### Crystals that contain copper: density of states near the Fermi level and Fermi velocity

We report the density of states near the Fermi level and Fermi velocity of 17 crystals that contain copper, calculated at the revTPSS level with VASP. Before the present calculations, each structure was relaxed with PBE. The formula alone determines the mean atomic mass listed in the table.

| crystal | structure | DOS within 0.2 eV of the Fermi level (states/eV per atom) | mean Fermi velocity (×10⁵ m/s) | mean atomic mass (u) |
|---|---|---|---|---|
| NiCuRu | I4mm | 1.26 | 2.75 | 74.4 |
| CuRh | Pmma | 1.11 | 2.86 | 83.2 |
| NiCu | C2/m | 1.06 | 2.45 | 61.1 |
| CuRu | C2/m | 0.84 | 3.26 | 82.3 |
| Mn2ZnCu | P4/mmm | 0.80 | 3.49 | 59.7 |
| CoCu2Ag | P2/m | 0.70 | 3.41 | 73.5 |
| CoCu2Sn | P4/mmm | 0.62 | 3.90 | 76.2 |
| CdCuO2 | P4/mmm | 0.58 | 3.48 | 52.0 |
| Cu2TeSe | P-6m2 | 0.57 | 6.17 | 83.4 |
| CuO | P4_2/mmc | 0.55 | 3.00 | 39.8 |
| AlCoCu2 | P2/m | 0.54 | 3.92 | 53.3 |
| ZnCuO2 | P-4m2 | 0.52 | 2.01 | 40.2 |
| CuAuO2 | R-3m | 0.48 | 3.37 | 73.1 |
| GaCuO2 | P4/mmm | 0.47 | 4.06 | 41.3 |
| CuPt | R-3m | 0.43 | 7.31 | 129.3 |
| NiCuSn2 | P-3m1 | 0.40 | 8.60 | 89.9 |
| Cu3Ge | Cu3Au type | 0.33 | 9.69 | 65.8 |

A higher Fermi velocity mostly goes with a lower density of states near the Fermi level, though not in every case. For Mn2ZnCu and ZnCuO2, the trend is reversed: 3.49 ×10⁵ m/s against 2.01 ×10⁵ m/s in Fermi velocity, but 0.80 states/eV per atom against 0.52 states/eV per atom in density of states near the Fermi level, so the density of states near the Fermi level of Mn2ZnCu is higher. The trend is also broken by CoCu2Sn, whose Fermi velocity (3.90 ×10⁵ m/s) is higher than that of CuAuO2 (3.37 ×10⁵ m/s) but whose density of states near the Fermi level (0.62 states/eV per atom) is higher than the 0.48 states/eV per atom found for CuAuO2. With 9.69 ×10⁵ m/s, the Fermi velocity of Cu3Ge is the highest in the set. At the other end, ZnCuO2 has 2.01 ×10⁵ m/s.